The table lists the density and lattice parameter a of 7 crystals of space group F-43m, calculated with r2SCAN-L in VASP.

\begin{tabular}{lrr}
\hline
crystal & density (g/cm³) & a (Å) \\
\hline
MnCoPtGe & 11.4 & 6.065 \\
TiCu4Ag & 8.4 & 6.858 \\
MnCoAuGe & 10.6 & 6.222 \\
TiCu4Ru & 8.8 & 6.731 \\
TiCu4Pt & 10.7 & 6.766 \\
TiCu4Ir & 10.8 & 6.727 \\
MnCoIrGe & 12.0 & 5.948 \\
\hline
\end{tabular}

Of all entries, MnCoIrGe reaches the highest density (12.0 g/cm³), while TiCu4Ag stays at the lowest (8.4 g/cm³). A higher density tends to go with a smaller lattice parameter a. Compare TiCu4Pt with MnCoAuGe: TiCu4Pt has the higher density (10.7 g/cm³ versus 10.6 g/cm³) but the larger lattice parameter a (6.766 Å versus 6.222 Å).